**Comparison of sheets that contain sulfur by mean nearest-neighbour distance and layer spacing**

We calculated the mean nearest-neighbour distance and layer spacing of 6 sheets that contain sulfur with r2SCAN+D4 in VASP 6.6.1 and list the results below.

```
crystal                    form  mean nearest-neighbour distance (Å)  layer spacing (Å)
Bi2S3     turned 180°, S over S                               2.7735             10.320
Sb2TeSeS               2 layers                               2.8560              9.829
Sb2S3                  2 layers                               2.7029              9.359
GaInS2                 3 layers                               2.4297              8.011
GaTlS2                 4 layers                               2.4676              7.958
SiS2         parallel, S over S                               2.3011              6.450
```

Crystals with a larger layer spacing tend to have a larger mean nearest-neighbour distance as well. Compared with Sb2TeSeS, Bi2S3 has a larger layer spacing (10.320 Å against 9.829 Å) but a smaller mean nearest-neighbour distance (2.7735 Å against 2.8560 Å), contrary to the trend. Among these crystals, the mean nearest-neighbour distance is largest for Sb2TeSeS (2.8560 Å) and smallest for SiS2 (2.3011 Å).